Grüneisen parameter, Poisson's ratio, entropy at 298 K and estimated Vickers hardness of crystals that contain phosphorus from calculation

For 6 crystals that contain phosphorus, the Grüneisen parameter, Poisson's ratio, entropy at 298 K and estimated Vickers hardness were calculated with PET-OMAD-S using UPET and are given below.

```
crystal            Grüneisen parameter at 300 K  Poisson's ratio  entropy at 298 K (J/(K·mol of atoms))  estimated Vickers hardness (GPa)
B3SbAsP (Cm)                              0.663           0.2067                                   16.6                             14.82
Al2GaPN2 (Cm)                             0.749           0.2575                                   16.6                             11.86
AlBSbP (P3m1)                             0.780           0.2641                                   22.3                              7.37
Al3AsP2 (Imm2)                            0.429           0.2797                                   23.8                              6.05
AlGa2InP4 (P-42m)                         0.541           0.2838                                   27.5                              5.79
Ga3AsP2 (Imm2)                            0.592           0.2551                                   29.2                              6.41
```

The highest Poisson's ratio belongs to AlGa2InP4 (0.2838). The lowest belongs to B3SbAsP (0.2067). The Poisson's ratio and the estimated Vickers hardness tend to run in opposite directions: a higher Poisson's ratio usually comes with a lower estimated Vickers hardness. The tendency fails for Al2GaPN2 and Ga3AsP2. Although Al2GaPN2 has the higher Poisson's ratio, 0.2575 against 0.2551, its estimated Vickers hardness of 11.86 GPa is higher than the 6.41 GPa of Ga3AsP2. With nearly equal Poisson's ratio, 0.2575 for Al2GaPN2 and 0.2551 for Ga3AsP2, the two crystals still differ clearly in estimated Vickers hardness, 11.86 GPa compared with 6.41 GPa.